Electron affinity and ionisation energy in films that contain sulfur

For 9 films that contain sulfur, the electron affinity and ionisation energy were calculated with LDA using PySCF, and the results are collected in the following table. All structures had first been relaxed using PBEsol, and these calculations start from the relaxed geometries.

```
crystal         crystal structure    film  electron affinity (eV)  ionisation energy (eV)
Sn3Te2S(10-10)              P-3m1  15.0 Å                    4.39                   4.479
Sn3Se2S(10-10)              P-3m1  14.4 Å                    4.52                   4.726
SnPbSeS(11-20)                R3m   8.4 Å                    3.90                   4.741
Sn2PbS3(11-20)              P-3m1   4.1 Å                    3.75                   5.012
In2CS(11-20)                 P3m1   5.7 Å                    4.95                   5.068
Ge2SeS(010)                    Cm   3.8 Å                    4.37                   5.308
In2SeS(100)                Pmn2_1   6.1 Å                    5.01                   5.643
CdHgS2(100)                Pmn2_1   4.2 Å                    4.14                   6.043
Cd2SeS(11-20)                P3m1   6.3 Å                    4.25                   6.072
```

Knowing the electron affinity of a crystal in this table does not allow a reliable guess at its ionisation energy.